Below are 15 films with (001) faces with their maximum atomic spin moment, density of states near the Fermi level and work function, each calculated with r2SCAN using VASP. The crystal structures were relaxed beforehand with PBEsol.

| crystal | crystal structure | film | max. spin moment of an atom (μB) | DOS within 0.2 eV of the Fermi level (states/eV per atom) | work function (eV) |
|---|---|---|---|---|---|
| NiCu(001) | C2/m | 4.2 Å | 0.587 | 0.9 | 4.529 |
| Ni(001) | fcc | 12.1 Å | 0.802 | 1.3 | 4.966 |
| CoCu2(001) | – | 11 Å, Cu at the surface | 1.871 | 0.7 | 4.423 |
| Co4Ni(001) | Immm | 12.2 Å | 1.963 | 0.9 | 4.331 |
| CoPt(001) | P2/m | 12.9 Å | 2.095 | 0.9 | 5.264 |
| CoPd(001) | C2/m | 8.7 Å | 2.166 | 0.8 | 4.572 |
| FeGe(001) | P2_13 | 6.9 Å | 2.481 | 0.6 | 4.453 |
| Ti2CrN3(001) | Immm | 4.4 Å | 2.484 | 0.4 | 3.381 |
| MnFe2(001) | Fmmm | 6.0 Å | 2.612 | 1.0 | 4.904 |
| Fe2Co(001) | Fmmm | 17.8 Å | 2.849 | 0.5 | 4.983 |
| FeNi(001) | C2/m | 4.3 Å | 3.094 | 0.8 | 4.149 |
| MnS2(001) | Pa-3 | 5.4 Å | 3.126 | 0.2 | 4.398 |
| Fe2CoPt(001) | Cmcm | 8.1 Å | 3.232 | 0.6 | 4.825 |
| CrSb2(001) | Pnnm | 4.7 Å | 3.736 | 0.4 | 4.186 |
| MnCu2Sn(001) | Cmcm | 6.5 Å | 4.110 | 0.4 | 4.406 |

Of all the crystals listed, MnCu2Sn(001) has the largest maximum atomic spin moment (4.110 μB) and NiCu(001) the smallest (0.587 μB). As a rule, the density of states near the Fermi level is lower where the maximum atomic spin moment is larger, with some exceptions.

The trend does not hold for MnFe2(001) and CoCu2(001). With 2.612 μB against 1.871 μB, MnFe2(001) has the larger maximum atomic spin moment, and still its density of states near the Fermi level, at 1.0 states/eV per atom, is higher than that of CoCu2(001), at 0.7 states/eV per atom. Comparing Fe2CoPt(001) with Ti2CrN3(001) gives a further exception. The maximum atomic spin moment is larger for Fe2CoPt(001) (3.232 μB against 2.484 μB), but the density of states near the Fermi level of Fe2CoPt(001) is higher (0.6 states/eV per atom against 0.4 states/eV per atom). For FeNi(001) and MnS2(001), the maximum atomic spin moment hardly differs (3.094 μB against 3.126 μB), whereas the density of states near the Fermi level does (0.8 states/eV per atom against 0.2 states/eV per atom).